Calculations with SevenNet-0, run in SevenNet, gave the mean nearest-neighbour distance and surface energy of 7 films with (100) faces, which are listed in the table.

| crystal | crystal structure | film | mean nearest-neighbour distance (Å) | surface energy (J/m²) |
|---|---|---|---|---|
| Ti2N(100) | rutile | 9.9 Å | 2.0735 | 2.46 |
| FeCoPt(100) | Imm2 | 6.6 Å | 2.4858 | 2.04 |
| NiGe(100) | Pnma | 10.6 Å | 2.3917 | 1.36 |
| Sr2ZrHfO6(100) | I4/m | 8.6 Å | 2.1328 | 1.10 |
| GaNi2Sb(100) | Pmn2_1 | 7.3 Å | 2.4468 | 1.05 |
| AgAu3Pd2(100) | C2/m | 4.6 Å | 2.8447 | 0.97 |
| InNi2Sb(100) | Pmn2_1 | 3.8 Å | 2.4868 | 0.76 |

On the whole, the surface energy was lower where the mean nearest-neighbour distance was larger, although the tendency was not strict. Against this tendency, FeCoPt(100) had a larger mean nearest-neighbour distance than Sr2ZrHfO6(100) (2.4858 Å against 2.1328 Å) but a surface energy that was higher (2.04 J/m² against 1.10 J/m²). A mean surface energy of 1.06 J/m² was found for the 3 crystals that contain nickel, and one of 1.64 J/m² for all others.